Below are PBE results for 7 films that contain cadmium. The calculations were run in GPAW 26.7.0 and give the band gap, surface energy and electron affinity of each crystal.

| crystal | crystal structure | film | band gap (eV) | surface energy (J/m²) | electron affinity (eV) |
|---|---|---|---|---|---|
| CdSiO3(100) | C2/m | 6.7 Å | 2.3 | 0.08 | 4.7 |
| Cd3Se2S(110) | Cmc2_1 | 4.2 Å | 2.2 | 0.22 | 3.8 |
| Cd5Te2Se3(100) | Imm2 | 4.5 Å | 1.9 | 0.19 | 3.7 |
| Zn2CdSe3(11-20) | P3m1 | 8.3 Å | 1.6 | 0.26 | 4.1 |
| CdP2(010) | Pna2_1 | 11.0 Å | 0.9 | 0.66 | 3.9 |
| CdPdO2(110) | Pmna | 5.3 Å | 0.7 | 0.91 | 4.4 |
| BaCd2TeC(11-20) | P3m1 | 8.8 Å | 0.7 | 0.25 | 3.2 |

There is an inverse tendency between band gap and surface energy. Crystals with a larger band gap mostly show a lower surface energy. CdP2(010) and BaCd2TeC(11-20) run against this trend. CdP2(010) has the larger band gap (0.9 eV against 0.7 eV). Yet its surface energy is higher, at 0.66 J/m² against 0.25 J/m². The 3 crystals that contain selenium have a mean band gap of 1.9 eV. For the others, the mean is 1.1 eV.